### Point defects in crystals that contain tungsten: substitution energy, distance to the site's neighbours and change in volume per atom

The table below lists 16 point defects in crystals that contain tungsten with their substitution energy, distance to the site's neighbours and change in volume per atom, all calculated with PBE+D3(BJ) in VASP.

| crystal | crystal structure | defect | substitution energy (eV) | mean distance to neighbours (Å) | change in volume (%) |
|---|---|---|---|---|---|
| W2TeS3 | Pmn2_1 | P-doped, cell of 24 atoms | 0.317 | 2.43 | -2.5 |
| WTeSe | P6_3mc | P-doped, cell of 24 atoms | 0.945 | 2.41 | -1.4 |
| W3MoSe4S4 | P-6m2 | Cl-doped, cell of 36 atoms | 0.723 | 2.48 | -0.6 |
| Ta2W2TeSe7 | P3m1 | S-doped, cell of 36 atoms | -0.451 | 2.43 | -0.4 |
| NbWTe2Se2 | P3m1 | V-doped, cell of 24 atoms | -0.453 | 2.60 | -0.3 |
| ZrW3S8 | P-6m2 | Cl-doped, cell of 36 atoms | 1.375 | 2.52 | -0.2 |
| WMoSe2S2 | P-6m2 | Re-doped, cell of 24 atoms | 1.850 | 2.39 | 0.1 |
| NbWS4 | R3m | Ta-doped, cell of 24 atoms | -0.005 | 2.45 | 0.2 |
| W2Mo2Se7S | P3m1 | Nb-doped, cell of 36 atoms | -0.797 | 2.56 | 0.3 |
| W4Se7S | P3m1 | Ta-doped, cell of 36 atoms | -0.864 | 2.51 | 0.3 |
| WMoTeS3 | P3m1 | Br-doped, +3% biaxial strain in the (0001) plane, cell of 24 atoms | 1.568 | 2.65 | 0.4 |
| NbWSe3S | P3m1 | Ta-doped, cell of 24 atoms | -0.666 | 2.57 | 0.9 |
| NbWMo2S8 | P3m1 | Sc-doped, cell of 36 atoms | 0.087 | 2.52 | 1.7 |
| WMoSeS3 | P3m1 | Bi-doped, cell of 24 atoms | 2.102 | 2.87 | 2.0 |
| WMo3S8 | Pmm2 | Sc-doped, cell of 24 atoms | 0.705 | 2.48 | 2.1 |
| TaWSe3S | P3m1 | Bi-doped, cell of 24 atoms | 4.323 | 2.74 | 4.4 |

The substitution energy ranges from -0.864 eV for Ta-doped W4Se7S up to 4.323 eV for Bi-doped TaWSe3S. I could not find a consistent link between the substitution energy and the change in volume per atom in these data. Split the table into the 4 crystals that contain niobium and the others: the mean substitution energy is -0.259 eV for the first group and 0.983 eV for the second.